# Results for crystals of space group I4/m: band gaps

For 7 crystals of space group I4/m, band gaps were calculated with LDA using VASP. The results are given below. The geometries were taken from a previous relaxation with PBEsol. Mean atomic mass is given for reference and is fixed by the formula of each crystal.

```
crystal       band gap (eV)  mean atomic mass (u)
Sr2TaInO6               4.2                  56.7
Sr2ZrRuO6               0.0                  46.4
Sc4InN5                 0.9                  36.5
La2AlRuO6               0.0                  50.2
Sr2TaGaO6               4.1                  52.2
MnCrFe8Si2B4            0.0                  40.8
Sr2ZrHfO6               3.8                  54.1
```

The data show a tendency for band gap to increase with mean atomic mass: entries with a higher mean atomic mass mostly have a larger band gap. The tendency does not hold for Sr2ZrRuO6 compared with Sc4InN5. With mean atomic mass values of 46.4 u and 36.5 u, their band gaps are 0.0 eV and 0.9 eV, so the band gap of Sr2ZrRuO6 is smaller.

Band gaps calculated with LDA are usually smaller than measured ones. The results do not address whether each crystal can be made. Not all of them have been made, and some exist only on paper.